## Data set on crystals of four elements, with maximum zone-centre phonon frequency without LO shift, elastic constant C33, elastic constant C12 and minimum optical phonon frequency

PET-OMat-S calculations in UPET gave the maximum zone-centre phonon frequency without LO shift, elastic constant C33, elastic constant C12 and minimum optical phonon frequency listed here for 19 crystals of four elements.

| crystal | structure | max. phonon at Γ, no LO shift (cm⁻¹) | C33 (GPa) | C12 (GPa) | min. optical phonon at Γ (cm⁻¹) |
|---|---|---|---|---|---|
| Rb2HfCdS4 | P-6m2 | 363.27 | 15.2 | 42.46 | 20 |
| BaZrPCl | R3m | 321.12 | 66.3 | 27.27 | 93 |
| Zn6Te2Se3S | P3m1 | 297.46 | 99.2 | 33.43 | 28 |
| Al2Ga3In3As8 | P3m1 | 348.10 | 117.6 | 37.63 | 26 |
| LaCoNiGe2 | I-4m2 | 246.44 | 138.2 | 63.70 | 97 |
| Mn2GaAg4Si | R-3m | 186.24 | 157.9 | 81.00 | 42 |
| Li2NbVO6 | R3 | 861.33 | 188.4 | 58.87 | 146 |
| MnFe2Ni8Pd | P4mm | 277.02 | 211.8 | 105.37 | 105 |
| TiAlCoRh | P4mm | 368.38 | 216.3 | 134.66 | 149 |
| CdCo2SnO6 | R3 | 608.75 | 233.3 | 109.38 | 103 |
| Hf3Co3SiGe2 | P-6 | 400.28 | 248.7 | 110.74 | 57 |
| NbCrSiC | R3m | 640.43 | 267.9 | 133.24 | 120 |
| Ti2AlMoC2 | P6_3mc | 654.74 | 339.1 | 85.42 | 70 |
| Ti3Al2W3C4 | P-3m1 | 672.29 | 352.2 | 120.35 | 54 |
| VSi2SnC2 | P3m1 | 796.25 | 373.3 | 98.41 | 51 |
| ZrCo6NiGe5 | P-6m2 | 351.21 | 376.7 | 114.51 | -77 |
| HfNbSiC | P4/mmm | 460.02 | 392.4 | 150.22 | -78 |
| Ti2VCN2 | I4mm | 644.37 | 509.5 | 178.31 | 192 |
| ZrCr2MoN4 | P3m1 | 638.42 | 573.6 | 98.13 | 127 |

Of the crystals listed, Ti2VCN2 had the highest elastic constant C12, 178.31 GPa, and BaZrPCl the lowest elastic constant C12, 27.27 GPa. In most pairs of crystals, the one with the higher elastic constant C33 also had the higher elastic constant C12. Against this tendency, ZrCr2MoN4 had a higher elastic constant C33 than TiAlCoRh (573.6 GPa and 216.3 GPa) but a lower elastic constant C12 (98.13 GPa and 134.66 GPa). Negative values in the phonon table stood for imaginary frequencies. Where they appeared, the structure was not stable in the form given. The calculations did not settle whether all of these crystals can be made, and some have never been made.